# Calculated elastic constant C13, estimated Vickers hardness and elastic constant C44 of crystals of space group R3m

For 10 crystals of space group R3m, the elastic constant C13, estimated Vickers hardness and elastic constant C44 were calculated with PET-OMat-S, using UPET 0.3.1, and the results are collected in the following table.

```json
[
  {"crystal": "In5Sb3As2", "C13 (GPa)": 21.47, "estimated Vickers hardness (GPa)": 2.80, "C44 (GPa)": 15.9},
  {"crystal": "GaInSb2", "C13 (GPa)": 20.80, "estimated Vickers hardness (GPa)": 3.10, "C44 (GPa)": 18.4},
  {"crystal": "AlIn3SbAs3", "C13 (GPa)": 26.46, "estimated Vickers hardness (GPa)": 3.64, "C44 (GPa)": 22.0},
  {"crystal": "AlIn6As2N5", "C13 (GPa)": 67.76, "estimated Vickers hardness (GPa)": 4.11, "C44 (GPa)": 25.3},
  {"crystal": "GaAlSb2", "C13 (GPa)": 23.31, "estimated Vickers hardness (GPa)": 4.39, "C44 (GPa)": 25.6},
  {"crystal": "Ga5Sb2P3", "C13 (GPa)": 31.31, "estimated Vickers hardness (GPa)": 5.07, "C44 (GPa)": 30.8},
  {"crystal": "Ga3In4P7", "C13 (GPa)": 33.34, "estimated Vickers hardness (GPa)": 5.42, "C44 (GPa)": 31.9},
  {"crystal": "AlGa6As4P3", "C13 (GPa)": 30.95, "estimated Vickers hardness (GPa)": 6.34, "C44 (GPa)": 37.4},
  {"crystal": "Si7Ge3", "C13 (GPa)": 31.10, "estimated Vickers hardness (GPa)": 8.56, "C44 (GPa)": 51.1},
  {"crystal": "Al4GaN5", "C13 (GPa)": 72.31, "estimated Vickers hardness (GPa)": 18.21, "C44 (GPa)": 104.2}
]
```

When the crystals are sorted by estimated Vickers hardness, they fall in exactly the same order as when sorted by elastic constant C44, without exception. A mean elastic constant C44 of 22.5 GPa is obtained for the 5 crystals that contain antimony, and one of 50.0 GPa for the rest.